All entries in the table come from PBE+D3(BJ) calculations in the unnamed code and give the gap between filled and empty levels and outward shift of the neighbours of 10 sulfur vacancies.

| crystal | crystal structure | defect | gap between filled and empty levels (eV) | mean outward shift of neighbours (Å) |
|---|---|---|---|---|
| AsPS3 | P2_1/c | S vacancy (site 3 of 3), cell of 39 atoms | 1.416 | −0.326 |
| GaS | R-3m | S vacancy, +2.4% biaxial strain in the (0001) plane, cell of 51 atoms | 0.749 | −0.224 |
| In8Se5S3 | Pm | S vacancy (site 3 of 3), cell of 31 atoms | 0.469 | −0.221 |
| Ga3InS4 | P3m1 | S vacancy (site 2 of 4), cell of 31 atoms | 0.479 | −0.152 |
| W4Se5S3 | Cm | S vacancy (site 1 of 3), cell of 23 atoms | 0.599 | −0.058 |
| Mo4Se5S3 | Cm | S vacancy (site 3 of 3), cell of 23 atoms | 0.293 | −0.030 |
| WMo3Se3S5 | Cm | S vacancy (site 2 of 5), cell of 23 atoms | 0.204 | −0.027 |
| MoSeS | P-6m2 | S vacancy, cell of 23 atoms | 0.045 | −0.020 |
| WMoTe2S2 | P-6m2 | S vacancy, cell of 23 atoms | 0.000 | −0.018 |
| HfSn3S8 | Cm | S vacancy (site 1 of 8), cell of 47 atoms | 0.000 | 0.237 |

The largest outward shift of the neighbours in the table belongs to the S vacancy in HfSn3S8 (0.237 Å), the smallest outward shift of the neighbours to the S vacancy in AsPS3 (−0.326 Å). In most cases, the larger the gap between filled and empty levels, the smaller the outward shift of the neighbours. Exceptions exist. One is the S vacancy in W4Se5S3, whose gap between filled and empty levels of 0.599 eV is larger than the 0.469 eV of the S vacancy in In8Se5S3, while its outward shift of the neighbours of −0.058 Å is larger than the −0.221 Å of the S vacancy in In8Se5S3.